# Maximum atomic spin moment and volume per atom of crystals that contain vanadium from calculation

For 12 crystals that contain vanadium, the maximum atomic spin moment and volume per atom given in the table were obtained from PBE calculations performed with VASP 6.6.1. The mean atomic mass given in the table follows from the composition alone and does not depend on the calculations.

```json
[
  {"crystal": "Na3VAs2", "structure": "Ibam", "max. spin moment of an atom (μB)": 0.2, "volume per atom (Å³)": 23.6, "mean atomic mass (u)": 45.0},
  {"crystal": "HfV2Si2", "structure": "Pbcm", "max. spin moment of an atom (μB)": 0.0, "volume per atom (Å³)": 15.0, "mean atomic mass (u)": 67.3},
  {"crystal": "VAl2Ga2Pd15", "structure": "P4/mmm", "max. spin moment of an atom (μB)": 0.0, "volume per atom (Å³)": 14.9, "mean atomic mass (u)": 92.0},
  {"crystal": "V2CuGe4", "structure": "Cmcm", "max. spin moment of an atom (μB)": 0.0, "volume per atom (Å³)": 14.8, "mean atomic mass (u)": 65.1},
  {"crystal": "VRuSi", "structure": "Ima2", "max. spin moment of an atom (μB)": 1.1, "volume per atom (Å³)": 13.6, "mean atomic mass (u)": 60.0},
  {"crystal": "V4Ni3P8", "structure": "P-4m2", "max. spin moment of an atom (μB)": 0.0, "volume per atom (Å³)": 12.8, "mean atomic mass (u)": 41.8},
  {"crystal": "HfV3O8", "structure": "Pmm2", "max. spin moment of an atom (μB)": 1.2, "volume per atom (Å³)": 12.6, "mean atomic mass (u)": 38.3},
  {"crystal": "NbVCo6", "structure": "R3m", "max. spin moment of an atom (μB)": 0.0, "volume per atom (Å³)": 11.4, "mean atomic mass (u)": 62.2},
  {"crystal": "MgV2O4", "structure": "spinel", "max. spin moment of an atom (μB)": 1.8, "volume per atom (Å³)": 10.8, "mean atomic mass (u)": 27.2},
  {"crystal": "V10BC9", "structure": "P3m1", "max. spin moment of an atom (μB)": 0.0, "volume per atom (Å³)": 10.4, "mean atomic mass (u)": 31.4},
  {"crystal": "NbV6Fe6C8", "structure": "P6/m", "max. spin moment of an atom (μB)": 0.2, "volume per atom (Å³)": 9.5, "mean atomic mass (u)": 39.5},
  {"crystal": "V9CoC6", "structure": "I4/m", "max. spin moment of an atom (μB)": 0.0, "volume per atom (Å³)": 9.3, "mean atomic mass (u)": 36.8}
]
```

Across the table, the mean atomic mass generally follows the volume per atom: where the volume per atom is larger, the mean atomic mass is usually higher too. For Na3VAs2 and V2CuGe4 the tendency does not hold. With 23.6 Å³, the volume per atom of Na3VAs2 is larger than the 14.8 Å³ of V2CuGe4, yet its mean atomic mass, 45.0 u, is lower than 65.1 u. A mean volume per atom of 9.7 Å³ is found for the 3 crystals that contain carbon, against 14.4 Å³ for the remaining crystals.

With PBE, volumes usually come out slightly too large, which makes the densities slightly too low.